**Crystals of two elements and their calculated volume per atom and density**

For 12 crystals of two elements, the table gives the volume per atom and density. These are calculated values, obtained with MACE-MPA-0 in MACE 0.3.16. The mean atomic mass column is read off the formula of each crystal and was not calculated.

| crystal | structure | mean atomic mass (u) | volume per atom (Å³) | density (g/cm³) |
|---|---|---|---|---|
| CrSi | P2_13 | 40.04 | 12.5 | 5.30 |
| FeSi | CsCl type | 41.97 | 10.2 | 6.85 |
| RuP2 | Immm | 54.34 | 15.0 | 6.00 |
| TmAl2 | cubic Laves | 74.30 | 19.8 | 6.24 |
| GeSe2 | P3_121 | 76.86 | 27.4 | 4.65 |
| CeO | rock salt | 78.06 | 15.5 | 8.37 |
| ZrZn | CsCl type | 78.30 | 18.6 | 7.01 |
| SrSe | rock salt | 83.30 | 31.2 | 4.43 |
| HfC | R3m | 95.25 | 15.8 | 10.04 |
| AuMo3 | Fm-3m | 121.21 | 16.4 | 12.24 |
| Hf2P | P-62m | 129.32 | 17.9 | 12.03 |
| GaAu | P4/nmm | 133.35 | 18.2 | 12.17 |

The density ranges from 4.43 g/cm³ for SrSe up to 12.24 g/cm³ for AuMo3. On the whole, the density is higher where the mean atomic mass is higher, although this is a tendency and not a strict rule.

SrSe and FeSi go against this. Although SrSe has the higher mean atomic mass of the two (83.30 u and 41.97 u), its density of 4.43 g/cm³ is lower than the 6.85 g/cm³ of FeSi. Although the atoms of SrSe are heavier, it is the less dense of the two. The reason is that they take up more room: 31.2 Å³ per atom against 10.2 Å³ for FeSi.